A survey of minimum optical phonon frequency, elastic constant C44 and elastic constant C33 in crystals that contain iron

The table summarizes SevenNet-l3i5 results from SevenNet 0.13.0 for the minimum optical phonon frequency, elastic constant C44 and elastic constant C33 of 19 crystals that contain iron.

```
crystal	structure	min. optical phonon at Γ (cm⁻¹)	C44 (GPa)	C33 (GPa)
La2MnFeSi2	P-4m2	80	18	74
CdFePtPb	P4mm	72	16	127
ScFeBi2O6	R3	79	44	131
Fe2BiSbO6	R3	91	35	136
Sr3Fe2CoO6	P4/mmm	74	33	141
GaFe2Ag4Si	R-3m	32	6	152
CrInFeCu	P4mm	135	79	194
FePd	R-3m	103	40	198
ZrHfFe2Si2	P-62m	84	85	203
Fe2Ni	I4/mmm	142	115	221
AlGaFePd	P4mm	104	74	244
InFe6Si	R-3m	80	25	255
Fe5Co4Pt	P4/mmm	61	133	284
Fe3Pd2	P4/mmm	40	59	288
FeCoNi2	R-3m	92	80	368
MnFe2	CdI2 type	114	53	414
MnFeW4B4	P4/m	100	171	433
Fe3Co10Pd	P3m1	35	88	460
FeCo2Ni	P4/mmm	154	160	665
```

- Among these crystals, FeCo2Ni has the highest elastic constant C33 at 665 GPa, while La2MnFeSi2 has the lowest at 74 GPa.
- Looking down the table, the crystals with a higher elastic constant C33 mostly show a higher elastic constant C44 as well.
- MnFe2 does not fit this tendency: its elastic constant C33 is higher than that of Fe2Ni (414 GPa against 221 GPa), yet its elastic constant C44 is lower (53 GPa against 115 GPa).
- The mean elastic constant C33 is 418 GPa among the 3 crystals that contain nickel and 233 GPa among the rest.
- Fe5Co4Pt and Fe3Pd2 have nearly the same elastic constant C33 (284 GPa and 288 GPa), yet their elastic constant C44 values differ clearly, at 133 GPa and 59 GPa.